This table collects calculated distance to the site's neighbours and density of states near the Fermi level for 18 point defects in crystals that contain tellurium. The method throughout is PBEsol, and the program is VASP.

```
crystal	crystal structure	defect	mean distance to neighbours (Å)	DOS within 0.4 eV of the Fermi level (states/eV per atom)
In2TeC	R3m	Bi-doped, cell of 28 atoms	2.8847	0.13
HfTeS2	–	25% Cl, sheet	2.6032	0.16
CdSiTeC	R3m	Al-doped, cell of 28 atoms	1.9994	0.20
SnPbTe2	Pmma	25% In	3.1866	0.22
WTe2	–	8.33% Nb, sheet	2.8123	0.24
HfTeS	–	8.33% Br, sheet	2.7779	0.24
PtTeSe	P2_1/m	25% P	2.4188	0.27
Cd4TeSe3	P4/mmm	Bi-doped, cell of 32 atoms	2.9419	0.31
LaLuTe6	–	4.17% Se, sheet	3.1334	0.31
TlCu2Te2	I4/mmm	Cd-doped, cell of 25 atoms	2.8456	0.34
GaInTe2	R-3m	Pd-doped, cell of 28 atoms	2.8009	0.36
GaIn2Te2Se	P3m1	Ge-doped, cell of 24 atoms	2.8948	0.41
PdTeSe	P3m1	25% I	2.6992	0.48
AgInTe2	R-3m	Mg-doped, cell of 28 atoms	2.9634	0.49
PdTe	NiAs type	Se-doped, cell of 32 atoms	2.7314	0.52
Te	P4/mmm	6.25% Se	3.0899	0.53
PdTe2	CdI2 type	16.7% Mo, −1% biaxial strain in the (0001) plane	2.7182	0.54
AuSbTe2	R3m	Co-doped, cell of 28 atoms	2.5116	0.58
```

Among these crystals the density of states near the Fermi level is highest for Co-doped AuSbTe2 and lowest for Bi-doped In2TeC, with values of 0.58 states/eV per atom and 0.13 states/eV per atom. Knowing the distance to the site's neighbours of a crystal here tells one little about its density of states near the Fermi level. A mean density of states near the Fermi level of 0.51 states/eV per atom is found for the 3 crystals that contain palladium, against 0.32 states/eV per atom for all other crystals in the table.